Crystals of space group R-3m: density and volume per atom

The table holds calculated density and volume per atom of 14 crystals of space group R-3m. Method: PET-OMat-S. Program: UPET. The mean atomic mass comes from the formula, not from the calculations.

| crystal | density (g/cm³) | volume per atom (Å³) | mean atomic mass (u) |
|---|---|---|---|
| Mg4SiGe | 2.524 | 21.7 | 33 |
| K5CuSb2 | 2.833 | 36.8 | 63 |
| Sc7GaN8 | 4.554 | 11.3 | 31 |
| LiCoO2 | 4.995 | 8.1 | 24 |
| MgGeAs2 | 4.998 | 20.5 | 62 |
| Ti5Co | 5.138 | 16.1 | 50 |
| SrGaCu2 | 5.571 | 21.2 | 71 |
| MgPd4O8 | 5.708 | 12.9 | 44 |
| NaTlO2 | 7.637 | 14.1 | 65 |
| Ca2Hg3Ge | 8.264 | 25.3 | 126 |
| Li4TaIr3O8 | 9.433 | 10.0 | 57 |
| ZrHf5N8 | 9.727 | 13.4 | 78 |
| RhRu4 | 12.150 | 13.9 | 101 |
| NiPt2IrSi2 | 12.645 | 15.3 | 116 |

Crystals with a higher mean atomic mass mostly have a higher density as well. Compare K5CuSb2 and MgPd4O8. For K5CuSb2, the mean atomic mass is 63 u, for MgPd4O8 it is 44 u. So the mean atomic mass of K5CuSb2 is higher. But the density of K5CuSb2, 2.833 g/cm³, is lower than that of MgPd4O8, 5.708 g/cm³. Why is K5CuSb2 less dense than MgPd4O8, with heavier atoms? Its volume per atom is larger, 36.8 Å³ against 12.9 Å³. Since density is mean atomic mass over volume per atom, this fully explains it.